**Crystals of two elements compared by Fermi velocity and density of states near the Fermi level**

The values in the following table, the Fermi velocity and density of states near the Fermi level of 11 crystals of two elements, were obtained from rSCAN calculations in GPAW 26.7.0. Before these calculations, the structures were relaxed with PBEsol, which is not the method used for the values themselves. The mean atomic mass in the table is not a result of the calculations but follows directly from the formula.

| crystal | mean Fermi velocity (×10⁵ m/s) | mean atomic mass (u) | DOS within 0.2 eV of the Fermi level (states/eV per atom) |
|---|---|---|---|
| TiN (rock salt) | 7.491 | 31 | 0.395 |
| CaHg (CsCl type) | 8.444 | 120 | 0.543 |
| NiAs (NiAs type) | 6.367 | 67 | 0.480 |
| ScAu2 (I4/mmm) | 6.123 | 146 | 0.327 |
| LaTe (rock salt) | 6.951 | 133 | 0.641 |
| CoS (NiAs type) | 3.548 | 45 | 0.610 |
| ZrTa2 (I4/mmm) | 3.962 | 151 | 1.190 |
| CoTe (NiAs type) | 4.091 | 93 | 0.693 |
| Li3Al (I4/mmm) | 7.388 | 12 | 0.359 |
| HfN (rock salt) | 11.368 | 96 | 0.289 |
| CoSe (NiAs type) | 3.446 | 69 | 0.800 |

Among these crystals, CoSe has the lowest Fermi velocity, 3.446 ×10⁵ m/s, and HfN the highest, 11.368 ×10⁵ m/s. On the whole, the Fermi velocity is lower where the density of states near the Fermi level is higher, although the rule is not strict. One exception is CaHg, which has a higher density of states near the Fermi level than ScAu2 (0.543 states/eV per atom against 0.327 states/eV per atom) but a higher Fermi velocity (8.444 ×10⁵ m/s against 6.123 ×10⁵ m/s). The mean Fermi velocity is 3.695 ×10⁵ m/s for the 3 crystals that contain cobalt and 7.262 ×10⁵ m/s for those that do not.